Using VASP with PBE, the maximum atomic spin moment and formation energy were calculated for 16 crystals that contain titanium, and the table below gives the values. No calculation is needed for the mean atomic mass, which is given by the formula.

\begin{tabular}{lrrrr}
\hline
crystal & structure & max. spin moment of an atom (μB) & formation energy (eV/atom) & mean atomic mass (u) \\
\hline
HfTi2Cr2N5 & R3m & 2.29 & -1.206 & 44.83 \\
TiCo2Pd & P4mm & 1.84 & -0.167 & 68.04 \\
Ti5Mn2Co21 & P-3m1 & 1.81 & -0.144 & 56.67 \\
TiNiO3 & R-3 & 1.53 & -2.099 & 30.91 \\
Sr2TiRuO6 & P4/mbm & 1.23 & -2.496 & 42.02 \\
Ti2Nb2Co5Ni & P4/mmm & 1.14 & -0.176 & 63.49 \\
YTi3O6 & R3 & 0.90 & -2.995 & 32.85 \\
YTiAl2O6 & P-3m1 & 0.87 & -3.019 & 28.67 \\
TiTaO4 & Cmc2\_1 & 0.84 & -2.723 & 48.80 \\
TiCoRuW & P4mm & 0.84 & -0.180 & 97.93 \\
Ti4Cr2Ge5 & Ibam & 0.61 & -0.478 & 59.87 \\
TiFe3B4 & Cmcm & 0.54 & -0.454 & 32.33 \\
Ti5MnSn3 & P6\_3/mcm & 0.03 & -0.329 & 72.27 \\
Ti3Co2Rh3 & Pbam & 0.00 & -0.582 & 71.27 \\
Ti3Al2CoC & Fd-3m & 0.00 & -0.639 & 38.36 \\
Ti4Co4Ge7 & I4/mmm & 0.00 & -0.507 & 62.37 \\
\hline
\end{tabular}

Within this set, the maximum atomic spin moment and the mean atomic mass do not follow each other in any clear way.